### Calculated volume per atom and density for crystals of space group Pm

The table below lists the volume per atom and density of 15 crystals of space group Pm, calculated with PBE in VASP 6.6.1. The mean atomic mass in the table is not a result of the calculations but follows directly from the formula.

```
crystal   mean atomic mass (u)  volume per atom (Å³)  density (g/cm³)
MgSiH2O4                 14.80                   7.4             3.31
Sc2BP3                   32.27                  15.4             3.47
TiMoSi6                  39.04                  14.2             4.58
Ca8H                     35.74                  36.5             1.63
Be3H                      7.01                   7.9             1.48
Ga4Sb3P                  84.39                  27.5             5.09
CaGe3N                   54.39                  18.0             5.03
Si3C3N8                  16.60                   8.4             3.26
ScAl3N4                  22.74                  11.6             3.27
SnPbO2                   89.48                  20.4             7.28
MoS2                     53.36                  21.3             4.17
Zn3BeTe4                 89.44                  27.8             5.34
Be2Cd2S                  54.98                  18.0             5.08
Sn4Se3S                  92.98                  27.7             5.58
TaSi2                    79.04                  16.5             7.96
```

Mean atomic mass and volume per atom follow each other loosely: the crystals with a higher mean atomic mass are mostly those with a larger volume per atom. An exception is found for SnPbO2 and Ca8H: SnPbO2 has the higher mean atomic mass of the two (89.48 u against 35.74 u), yet its volume per atom is smaller (20.4 Å³ against 36.5 Å³). The smallest volume per atom is obtained for MgSiH2O4 (7.4 Å³) and the largest volume per atom for Ca8H (36.5 Å³). Averaged over the 4 crystals that contain silicon, the volume per atom comes to 11.6 Å³, while the other crystals give a mean of 21.1 Å³.